We calculated the effective hole mass and effective electron mass of 6 sheets that contain selenium with PBE in GPAW 26.7.0. The table reports the results. The crystal structures had been relaxed beforehand with a different method, rev-vdW-DF2.

```json
[
  {"crystal": "MoSe2", "form": "4 layers", "hole mass (mₑ)": 0.98, "electron mass (mₑ)": 0.621},
  {"crystal": "GeSnSeS", "form": "single layer", "hole mass (mₑ)": 0.35, "electron mass (mₑ)": 0.537},
  {"crystal": "Ge2SeS", "form": "2 layers", "hole mass (mₑ)": 0.32, "electron mass (mₑ)": 0.240},
  {"crystal": "ScGe2SbSe5", "form": "single layer", "hole mass (mₑ)": 0.30, "electron mass (mₑ)": 0.363},
  {"crystal": "Ge2Sn2Se3S", "form": "2 layers", "hole mass (mₑ)": 0.28, "electron mass (mₑ)": 0.246},
  {"crystal": "B2SeC", "form": "2 layers", "hole mass (mₑ)": 0.25, "electron mass (mₑ)": 1.145}
]
```

Among these crystals, MoSe2 reaches the largest effective hole mass. The crystal with the smallest effective hole mass is B2SeC. The effective hole mass and the effective electron mass show no clear relation in this table.